## Calculated band gaps for a set of crystals of space group Pmm2

Below are 12 crystals of space group Pmm2 with their band gaps. The values were calculated with PBEsol, using Quantum ESPRESSO 7.5. The mean atomic masses are taken from the formulas and were not calculated.

```
crystal	mean atomic mass (u)	band gap (eV)
SrCaTi2O6	31.94	2.01
YAl2GaN4	33.58	0.25
MgCrPCl	35.68	0.00
Ga3AlN4	36.52	2.22
Al3Ga3As2N4	41.33	0.00
Zr2TiVSi4	49.20	0.00
CrMo7N8	52.23	0.00
Hf3GeO8	61.34	2.06
Sr2TaBiO6	66.12	1.75
Al2In2As3P	67.42	0.83
Zn6Te2SeS3	68.55	1.07
Co5Re3	106.66	0.00
```

The 3 crystals that contain oxygen have a mean band gap of 1.94 eV. For the others the mean is 0.49 eV. Across these crystals, the band gap says little about the mean atomic mass.